Results for crystals of space group Pmm2 that contain molybdenum: density and formation energy

This table gives the density and formation energy for 15 crystals of space group Pmm2 that contain molybdenum. The values come from calculations with r2SCAN, done in VASP 6.6.1.

| crystal | density (g/cm³) | formation energy (eV/atom) |
|---|---|---|
| TaPt2Mo | 17.664 | −0.5298 |
| CuIrMo2 | 13.018 | −0.0552 |
| ZrMoSi2 | 6.134 | −0.3195 |
| NbPtIrMo5 | 12.659 | −0.1656 |
| Ta2ReMoP4 | 10.673 | −0.6815 |
| Nb7MoN8 | 8.422 | −1.2317 |
| Nb3Al2Mo3 | 7.950 | −0.2530 |
| WMoSiC | 10.281 | 0.0450 |
| Ni6MoSn | 9.781 | −0.0582 |
| Ti3Mo5N8 | 7.725 | −1.0427 |
| W3MoSi7Ge | 9.312 | −0.2815 |
| Ta5MoN6 | 14.024 | −1.1980 |
| AlPt2Mo | 14.232 | −0.5427 |
| ZrTiMo2Si4 | 5.856 | −0.3198 |
| TiMo | 7.452 | −0.0779 |

The formation energy is highest for WMoSiC, with 0.0450 eV/atom. It is lowest for Nb7MoN8, with −1.2317 eV/atom. For these crystals, the density and the formation energy appear unrelated. The mean formation energy is −1.1575 eV/atom for the 3 crystals that contain nitrogen. It is −0.2700 eV/atom for the remaining crystals. Ta5MoN6 and AlPt2Mo are close in density (14.024 g/cm³, 14.232 g/cm³). They differ clearly in formation energy (−1.1980 eV/atom, −0.5427 eV/atom).